## Results for crystals that contain indium: volume per atom, bulk modulus, formation energy and maximum zone-centre phonon frequency without LO shift

This table covers 14 crystals that contain indium. For each of them it gives the volume per atom, bulk modulus, formation energy and maximum zone-centre phonon frequency without LO shift. The values come from MACE-MPA-0 calculations run in MACE 0.3.16.

| crystal | structure | volume per atom (Å³) | bulk modulus (GPa) | formation energy (eV/atom) | max. phonon at Γ, no LO shift (cm⁻¹) |
|---|---|---|---|---|---|
| Sc3Ga2InN6 | Cm | 11.077 | 194.7 | -0.94 | 589 |
| Al2InFe3Co6 | Immm | 12.220 | 202.2 | -0.20 | 336 |
| ZnIn2GeO6 | P-6m2 | 12.502 | 113.3 | -1.58 | 727 |
| AlGa3In2N6 | Cm | 12.840 | 145.6 | -0.42 | 704 |
| Al5InSbN5 | P3m1 | 13.670 | 106.6 | -0.88 | 809 |
| Al3InNi2 | Fmm2 | 15.086 | 96.5 | -0.35 | 298 |
| InNi3Bi | P-6m2 | 16.847 | 99.2 | 0.06 | 217 |
| Nb6InSi | Pm-3 | 17.873 | 144.0 | -0.18 | 211 |
| Al3InS6 | Cm | 20.584 | 71.1 | -0.90 | 450 |
| AlInSbN | R3m | 22.025 | 62.2 | -0.07 | 606 |
| Eu3In4Pd4 | I-43m | 25.531 | 62.7 | -0.60 | 222 |
| Al2GaInSbAs3 | Amm2 | 26.367 | 59.7 | -0.32 | 334 |
| InAgSb2 | P-6m2 | 27.242 | 51.4 | 0.06 | 130 |
| In7As2P5 | R3m | 27.513 | 64.0 | -0.23 | 325 |

Crystals with a higher bulk modulus mostly have a smaller volume per atom. An exception appears with Nb6InSi and Al5InSbN5. With 144.0 GPa, Nb6InSi has the higher bulk modulus, while Al5InSbN5 has 106.6 GPa. The volume per atom of Nb6InSi, 17.873 Å³, is larger than the 13.670 Å³ of Al5InSbN5. No crystal in the table exceeds the bulk modulus of Al2InFe3Co6, which is 202.2 GPa. None falls below that of InAgSb2, which is 51.4 GPa.